Below are calculated distance to the site's neighbours and change in volume per atom for 8 point defects in crystals that contain oxygen. The method throughout is PBEsol, and the code is VASP 6.6.1.

```
crystal    crystal structure                                                                defect  mean distance to neighbours (Å)  change in volume (%)
Cs2O                    R-3m                         25% F, +2% biaxial strain in the (0001) plane                           2.9391                30.491
ZrTiO4                Pmc2_1                                                               12.5% P                           2.6259                -6.855
MnO                     R-3m  Bi-doped, −3.6% biaxial strain in the (0001) plane, cell of 28 atoms                           2.3489                 4.024
NaNbO3                   R3c                                                              12.5% Zn                           2.2569                -2.175
Mg3ZnO4                 Pmm2  Li-doped, +0.75% biaxial strain in the (010) plane, cell of 32 atoms                           2.0985                -0.935
SrTiO3                P4/mbm                                             H-doped, cell of 30 atoms                           2.0117                 0.043
KLaIrO4                 I4mm                                                               12.5% N                           1.9416                 0.589
ZrHfGe2O8                I-4                                                              12.5% Ga                           1.8562                 0.431
```

No crystal in the table has a distance to the site's neighbours above that of Cs2O with 25% F (2.9391 Å) or below that of ZrHfGe2O8 with 12.5% Ga (1.8562 Å). In this table, the distance to the site's neighbours and the change in volume per atom show no clear relation to each other.